The table lists the minimum direct gap, formation energy and mean nearest-neighbour distance of 6 crystals of space group P4/nmm, calculated with AM05 in SIESTA.

| crystal | minimum direct gap (eV) | formation energy (eV/atom) | mean nearest-neighbour distance (Å) |
|---|---|---|---|
| SrTiN2 | 0.7 | -1.6579 | 2.0739 |
| KTiBiO4 | 2.5 | -2.1778 | 2.1101 |
| KLaTiO4 | 2.5 | -3.0759 | 2.1172 |
| MgSnO2 | 2.1 | -1.6879 | 2.1522 |
| SrSnN2 | 0.7 | -0.4431 | 2.1831 |
| SrZnNF | 1.4 | -1.7337 | 2.2796 |

For the 3 crystals that contain oxygen, the minimum direct gap averages 2.4 eV. For the others it averages 0.9 eV. Where the minimum direct gap is larger, the formation energy tends to be lower. Compare MgSnO2 and SrZnNF: the minimum direct gap is 2.1 eV against 1.4 eV, so larger for MgSnO2, but the formation energy of MgSnO2, -1.6879 eV/atom, is higher than the -1.7337 eV/atom of SrZnNF.